We ran MS1 calculations in VASP 6.6.1 on 14 crystals that contain tin, and the table shows the resulting mean nearest-neighbour distance and band gap.

```
crystal             mean nearest-neighbour distance (Å)  band gap (eV)
Sn3PbTe4 (Pm-3m)                                  3.180           0.00
GeSn (P-6m2)                                      2.633           0.00
Ca3SnO (Pm-3m)                                    2.632           0.18
CoSn (P6/mmm)                                     2.577           0.00
GeSnAs2 (I-42d)                                   2.556           0.00
Cu2Sn (P4/nmm)                                    2.553           0.00
Be2SiSnSb4 (I-4)                                  2.517           0.26
SiSnAs2 (I-42d)                                   2.502           0.00
Si9Sn (I-4)                                       2.380           1.12
Be2SiSnSb2As2 (P1)                                2.374           0.44
ZnCuAgSnS4 (I-4)                                  2.368           0.41
Cu2ZnSnS4 (I-4)                                   2.330           0.35
SnO2 (Pa-3)                                       2.092           1.27
Si3GeSn2N8 (Cc)                                   1.784           2.25
```

As a rule of thumb for this table, a larger mean nearest-neighbour distance goes along with a smaller band gap, though not in every case. The tendency does not hold for Ca3SnO and SiSnAs2. Although the mean nearest-neighbour distance of Ca3SnO is larger (2.632 Å against 2.502 Å), its band gap is larger than that of SiSnAs2 (0.18 eV against 0.00 eV). Likewise, Si9Sn has a larger mean nearest-neighbour distance than Cu2ZnSnS4, with 2.380 Å against 2.330 Å, and still its band gap of 1.12 eV is larger than the 0.35 eV found for Cu2ZnSnS4.